Calculated density, formation energy and mean nearest-neighbour distance for crystals that contain germanium

Here you will find 10 crystals that contain germanium, each with its density, formation energy and mean nearest-neighbour distance as calculated in the unnamed plane-wave code at the PBE level.

```
crystal             density (g/cm³)  formation energy (eV/atom)  mean nearest-neighbour distance (Å)
In4Si3GeO14 (R-3m)            6.249                       −1.97                               1.8968
CaLaCu4Ge4 (C2/m)             6.626                       −0.47                               2.6113
Co3NiSi3Ge (R3)               7.147                       −0.45                               2.3350
Ni2PdRuSi2Ge2 (Pm)            7.811                       −0.43                               2.3737
ZrTiTa2Si3Ge (Pm)             8.205                       −0.36                               2.6185
NiIr3Si2Ge2 (Fmm2)           12.323                       −0.31                               2.4916
Zn4SiGe3N8 (P1)               5.340                       −0.23                               1.8731
SiGe2Sn3C2 (Cmm2)             5.634                        0.55                               2.1823
Ge2Sn5C5 (Cm)                 5.857                        0.82                               1.9837
GePb2C (R3m)                  7.920                        0.99                               2.4511
```

- Crystals with a higher density mostly have a larger mean nearest-neighbour distance as well.
- In4Si3GeO14 and SiGe2Sn3C2 go against this: In4Si3GeO14 has a density of 6.249 g/cm³ and SiGe2Sn3C2 one of 5.634 g/cm³, but the mean nearest-neighbour distance is 1.8968 Å for In4Si3GeO14 and 2.1823 Å for SiGe2Sn3C2, so that of In4Si3GeO14 is smaller.
- Likewise, Ni2PdRuSi2Ge2 does not follow the pattern relative to CaLaCu4Ge4. Its density is higher (7.811 g/cm³, compared with 6.626 g/cm³ for CaLaCu4Ge4), and yet its mean nearest-neighbour distance of 2.3737 Å is smaller than the value of 2.6113 Å for CaLaCu4Ge4.
- Looking at the mean nearest-neighbour distance, Zn4SiGe3N8 is at the low end of the table with 1.8731 Å and ZrTiTa2Si3Ge at the high end with 2.6185 Å.